Calculated density of states near the Fermi level, lattice parameter a, band gap and density for crystals of space group I4/m

The table below lists the density of states near the Fermi level, lattice parameter a, band gap and density of 6 crystals of space group I4/m, all calculated with PW91 in SIESTA.

```
crystal	DOS within 0.2 eV of the Fermi level (states/eV per atom)	a (Å)	band gap (eV)	density (g/cm³)
Sr2HfNbO6	0.256	5.761	0.0	6.575
Sr2TiOsS6	0.643	6.338	0.0	4.800
Ti4O5	0.446	6.633	0.0	4.913
Sr2TiMoS6	0.443	6.545	0.0	3.959
Sr2TiIrS6	0.437	6.299	0.0	4.798
Sr2TiRuS6	0.292	6.176	0.0	4.145
```

The lattice parameter a ranges from 5.761 Å for Sr2HfNbO6 up to 6.633 Å for Ti4O5. Crystals with a larger lattice parameter a mostly show a higher density of states near the Fermi level as well, with some exceptions. This does not hold for Ti4O5 and Sr2TiOsS6. The lattice parameter a of Ti4O5 is larger (6.633 Å against 6.338 Å), but its density of states near the Fermi level of 0.446 states/eV per atom is lower than the 0.643 states/eV per atom of Sr2TiOsS6.

Measured band gaps are usually larger than those calculated with PW91.